The following volume per atom and density values were obtained from UPET calculations with PET-MAD-S 1.6. The set comprised 8 crystals of space group I4mm. Unlike the other columns, the mean atomic mass came directly from the composition.

| crystal | volume per atom (Å³) | density (g/cm³) | mean atomic mass (u) |
|---|---|---|---|
| HfPdBi | 22.0 | 12.4 | 164.6 |
| SrPd2BiAs | 22.9 | 8.5 | 116.9 |
| CoNiIrSi6 | 13.6 | 6.5 | 53.2 |
| TiNbSn2O6 | 13.3 | 5.9 | 47.4 |
| SrYGaO4 | 12.5 | 5.9 | 44.3 |
| Co2Ni2RuSi10 | 13.2 | 5.2 | 41.1 |
| Cs2SnPbBrCl5 | 36.3 | 3.9 | 84.9 |
| BaSr2Sc2S6 | 26.3 | 3.4 | 54.1 |

Crystals with a larger volume per atom generally had a higher mean atomic mass as well. The trend did not hold for Cs2SnPbBrCl5 compared with HfPdBi. Although Cs2SnPbBrCl5 had the larger volume per atom (36.3 Å³ versus 22.0 Å³), its mean atomic mass (84.9 u) was lower than that of HfPdBi (164.6 u). The volume per atom was largest for Cs2SnPbBrCl5 (36.3 Å³) and smallest for SrYGaO4 (12.5 Å³).